We consider 6 crystals of space group Ibam that contain ruthenium. Their maximum atomic spin moment, lattice parameter b, lattice parameter c and formation energy were computed in VASP at the PBE+U level and are listed below.

```
crystal       max. spin moment of an atom (μB)   b (Å)  c (Å)  formation energy (eV/atom)
Eu2Ga5Ru3                                 6.69  12.951   5.92                       -0.32
Eu2Mn2RuGe5                               6.71  12.561   6.00                       -0.33
Gd2Ru3Ge5                                 6.91  12.528   5.81                       -0.61
Eu2Ru3Si3Ge2                              6.66  12.354   5.75                       -0.52
Gd2Ru3Si5                                 6.90  12.160   5.65                       -0.81
Eu2Cu2RuP4                                6.70  11.856   5.83                       -0.73
```

A trend is visible. Crystals with a larger lattice parameter c mostly show a higher formation energy. Compare Eu2Cu2RuP4 and Eu2Ru3Si3Ge2. The lattice parameter c of Eu2Cu2RuP4 is larger, at 5.83 Å against 5.75 Å. Yet its formation energy is lower: -0.73 eV/atom against -0.52 eV/atom.